## Calculated values: distance to the site's neighbours, maximum gap near the Fermi level and change in volume per atom of point defects in crystals that contain aluminium

Below are 16 point defects in crystals that contain aluminium with their distance to the site's neighbours, maximum gap near the Fermi level and change in volume per atom. The values come from calculations with HSE06, run in the unnamed code.

```
crystal	crystal structure	defect	mean distance to neighbours (Å)	max. gap near the Fermi level (eV)	change in volume (%)
Al6InSb7	R3m	14.3% Si	2.54	0.889	-3.21
AlCuO2	P6_3/mmc	Pt-doped, cell of 32 atoms	1.98	1.178	0.47
Al2CuAgTe4	I-4	Bi-doped, cell of 32 atoms	2.74	1.454	0.48
BaAl2Se2S2	Cccm	25% As	2.46	2.237	0.53
Al2Ru	Fddd	In-doped, cell of 48 atoms	2.71	0.563	1.07
AlAs	zinc blende	3.7% Bi	2.64	1.930	1.28
ZnAl2O4	spinel	12.5% Se	2.14	3.738	1.86
BaAl2O4	P6_322	8.33% Pb	2.11	2.374	2.45
BaLaAlS4	P2_1/m	Sn-doped, cell of 28 atoms	2.48	1.644	2.70
CaAl2O4	P2_1/m	Bi-doped, cell of 28 atoms	2.59	2.710	3.33
AlAgO2	P6_3/mmc	12.5% As	2.08	1.103	3.65
Al2O3	Pbcn	Hg-doped, cell of 40 atoms	2.18	4.204	3.74
YAlO3	Pnma	4.17% P	2.22	3.402	4.47
YAl3B4O12	R32	In-doped, cell of 40 atoms	1.95	6.287	5.20
Al4CO4	Cmc2_1	12.5% S	2.19	2.984	5.35
Sr2TaAlO6	Fm-3m	Se-doped, cell of 40 atoms	2.41	4.620	7.33
```

The maximum gap near the Fermi level is largest for In-doped YAl3B4O12 (6.287 eV) and smallest for In-doped Al2Ru (0.563 eV). The maximum gap near the Fermi level and the change in volume per atom tend to go together. A larger maximum gap near the Fermi level usually comes with a larger change in volume per atom. Compare BaAl2Se2S2 with 25% As and AlAgO2 with 12.5% As. The maximum gap near the Fermi level is larger for BaAl2Se2S2 with 25% As (2.237 eV) than for AlAgO2 with 12.5% As (1.103 eV). The change in volume per atom is smaller for BaAl2Se2S2 with 25% As (0.53 %) than for AlAgO2 with 12.5% As (3.65 %).